### Maximum atomic spin moment and maximum gap near the Fermi level of point defects in crystals that contain aluminium

For 9 point defects in crystals that contain aluminium I give here the maximum atomic spin moment and maximum gap near the Fermi level. The values come from my own calculations with HSE06@PBE, run in GPAW. The structures used here had been relaxed beforehand with PBE, not with the method of the calculations themselves.

```
crystal    crystal structure                                                    defect  max. spin moment of an atom (μB)  max. gap near the Fermi level (eV)
AlGa5Se6                   –  Se-on-Ga antisite (site 3 of 3), sheet, cell of 36 atoms                             0.220                               0.928
GaAlN2                  P3m1                              Ga vacancy, cell of 35 atoms                             0.230                               1.878
Al2S3                   P6_1                                 P-doped, cell of 30 atoms                             0.251                               1.699
Al2SiO5                 Pnnm                                Zn-doped, cell of 32 atoms                             0.124                               5.475
AlN                 wurtzite                              Al vacancy, cell of 35 atoms                             0.221                               3.048
Al2O3                   R-3c                                 N-doped, cell of 40 atoms                             0.267                               4.064
Al2SnPbO6                 R3                                                   8.33% P                             0.238                               0.812
AlGa2InO6                 R3                              In vacancy, cell of 39 atoms                             0.309                               2.311
AlGaO3                    Cm                                 N-doped, cell of 30 atoms                             0.291                               3.432
```

Of the crystals listed, Zn-doped Al2SiO5 has the largest maximum gap near the Fermi level, 5.475 eV, and Al2SnPbO6 with 8.33% P the smallest, 0.812 eV. Between maximum atomic spin moment and maximum gap near the Fermi level there is no evident link in these data. Compare the Se-on-Ga antisite in AlGa5Se6 and the Al vacancy in AlN: similar maximum atomic spin moment, 0.220 μB and 0.221 μB, but distinctly different maximum gap near the Fermi level, 0.928 eV and 3.048 eV. I compared the 5 crystals that contain oxygen with the remainder. Their mean maximum gap near the Fermi level is 3.219 eV, that of the others 1.888 eV.